For 11 crystals of space group R3m that contain sulfur, the table shows the mean nearest-neighbour distance and minimum direct gap. These were obtained from r2SCAN calculations in VASP. The mean atomic mass depends only on the formula, not on the calculations.

```
crystal	mean nearest-neighbour distance (Å)	mean atomic mass (u)	minimum direct gap (eV)
CdPbSeS	2.8484	108	1.7
Mg3Pb5SeS7	2.8332	88	1.1
CdGeTeS	2.6881	86	0.9
Cd3PbS4	2.5804	84	1.8
Cd7Se3S4	2.5750	82	1.1
MgCd3SeS3	2.5050	67	1.9
CuSiSbS	2.2929	61	1.2
Zn5Se2S3	2.3619	58	2.0
KNbS3	2.4971	46	1.6
RbS3Cl	2.4872	43	1.9
ZnBeS2	2.1634	35	3.9
```

The mean nearest-neighbour distance ranges from 2.1634 Å for ZnBeS2 to 2.8484 Å for CdPbSeS. The table shows a link between the two properties. A larger mean nearest-neighbour distance mostly comes with a higher mean atomic mass. KNbS3 and CuSiSbS go against this tendency. The mean nearest-neighbour distance of KNbS3 is larger, 2.4971 Å against 2.2929 Å. Yet its mean atomic mass is lower, 46 u against 61 u.